Computed change in volume per atom, distance to the site's neighbours and gap between filled and empty levels for a set of point defects in crystals that contain germanium

Values of change in volume per atom, distance to the site's neighbours and gap between filled and empty levels are given for 13 point defects in crystals that contain germanium. They were obtained from r2SCAN+D3(BJ) calculations run in the unnamed plane-wave code.

| crystal | crystal structure | defect | change in volume (%) | mean distance to neighbours (Å) | gap between filled and empty levels (eV) |
|---|---|---|---|---|---|
| Si7GeC8 | R3m | 12.5% N | -0.7 | 1.91 | 0.000 |
| GeO2 | P4_2/mnm | Sn-doped, cell of 48 atoms | 1.8 | 2.01 | 2.484 |
| BaGeB2O6 | R-3 | 12.5% Al | 2.2 | 1.75 | 4.731 |
| ZnGeAs2 | I-42d | Ga-doped, cell of 40 atoms | -0.2 | 2.43 | 0.000 |
| MgGeO3 | R-3 | 16.7% S | 20.6 | 2.51 | 3.790 |
| SiGe13 | R3m | 2.56% Ga | 0.0 | 2.42 | 0.000 |
| GeSe2 | I-42d | In-doped, cell of 48 atoms | -0.3 | 2.58 | 0.000 |
| ZnCu2GeS4 | Pmn2_1 | 25% Ga | 1.1 | 2.29 | 0.000 |
| Ge | diamond | Ru-doped, cell of 54 atoms | -0.4 | 2.38 | 0.146 |
| CaGe2O5 | Pbam | Sn-doped, cell of 32 atoms | 2.8 | 2.03 | 3.729 |
| MgGeN2 | Pna2_1 | B-doped, cell of 32 atoms | -3.1 | 1.61 | 0.292 |
| ZnGeN2 | Pna2_1 | F-doped, cell of 32 atoms | 1.0 | 2.21 | 2.428 |
| GeN2 | Pa-3 | F-doped, cell of 24 atoms | 1.9 | 2.02 | 2.683 |

The 4 crystals that contain oxygen have a mean gap between filled and empty levels of 3.683 eV, the remaining ones 0.617 eV. A larger change in volume per atom mostly goes with a larger gap between filled and empty levels in these crystals. A deviation: Ga-doped ZnGeAs2 has change in volume per atom -0.2 % and gap between filled and empty levels 0.000 eV, while B-doped MgGeN2 has change in volume per atom -3.1 % and gap between filled and empty levels 0.292 eV. Although the change in volume per atom of Ga-doped ZnGeAs2 is larger, its gap between filled and empty levels is smaller.